For 9 crystals of space group P-3m1, the density and volume per atom were calculated with PBE, using the unnamed code. The results are given in the following table. The mean atomic mass given in the table was not a result of the calculations but followed directly from the chemical formula.

| crystal | mean atomic mass (u) | density (g/cm³) | volume per atom (Å³) |
|---|---|---|---|
| Ti2AlN3 | 27 | 4.93 | 9.2 |
| CrC5 | 19 | 3.14 | 9.9 |
| Ti2WC3 | 53 | 8.53 | 10.2 |
| Co3Si2 | 47 | 6.66 | 11.6 |
| Ti3AlB3 | 29 | 4.07 | 11.8 |
| MgSi2N2 | 22 | 2.58 | 13.9 |
| NiPt5 | 172 | 19.18 | 14.9 |
| CaW2 | 136 | 10.65 | 21.2 |
| Ga3As2 | 72 | 5.40 | 22.1 |

- Crystals with a higher mean atomic mass generally also had a larger volume per atom.
- A comparison of Ti2WC3 and MgSi2N2 gave a contrary result: Ti2WC3 had a higher mean atomic mass (53 u, against 22 u for MgSi2N2), but its volume per atom was smaller (10.2 Å³, against 13.9 Å³).
- A mean volume per atom of 10.4 Å³ was found for the 3 crystals that contain titanium, and one of 15.6 Å³ for the rest.
- The largest volume per atom in the table was found for Ga3As2 (22.1 Å³), the smallest for Ti2AlN3 (9.2 Å³).

Calculations with PBE generally overestimate volumes slightly, and the densities they give are correspondingly a little low.